For 10 crystals of space group C2/m, we calculated the maximum atomic spin moment and formation energy. The calculations used PBE and were carried out in the unnamed code. The mean atomic mass is not a computed result. It follows directly from each formula.

```
crystal	mean atomic mass (u)	max. spin moment of an atom (μB)	formation energy (eV/atom)
TiNbV2O8	30.9	1.09	-2.5695
K2CuF4	31.1	0.70	-2.2134
Nb2WMoO8	49.5	0.50	-2.1663
HfRuSn2O6	61.3	0.99	-1.6414
Cr3S4	40.6	2.91	-0.6661
Fe4NiPtB6	45.2	0.90	-0.2483
Mn3CoTe4	91.8	3.82	-0.0674
Fe3CoNi2	57.3	2.65	-0.0286
Mn2Fe2CoNiPt2	91.2	3.30	-0.0214
Ni12Pd2Pt	74.1	0.75	0.0519
```

The formation energy and the mean atomic mass mostly move together. A higher formation energy usually comes with a higher mean atomic mass. Cr3S4 and Nb2WMoO8 go against this tendency. Cr3S4 has the higher formation energy, −0.6661 eV/atom against −2.1663 eV/atom. Yet its mean atomic mass is lower, 40.6 u against 49.5 u. Fe4NiPtB6 and HfRuSn2O6 likewise do not fit. The formation energy of Fe4NiPtB6 (−0.2483 eV/atom) is higher than that of HfRuSn2O6 (−1.6414 eV/atom). The mean atomic mass of Fe4NiPtB6 (45.2 u) is nevertheless lower than that of HfRuSn2O6 (61.3 u). Split the table in two. The 3 crystals that contain oxygen average −2.1257 eV/atom in formation energy, and the remaining ones average −0.4562 eV/atom.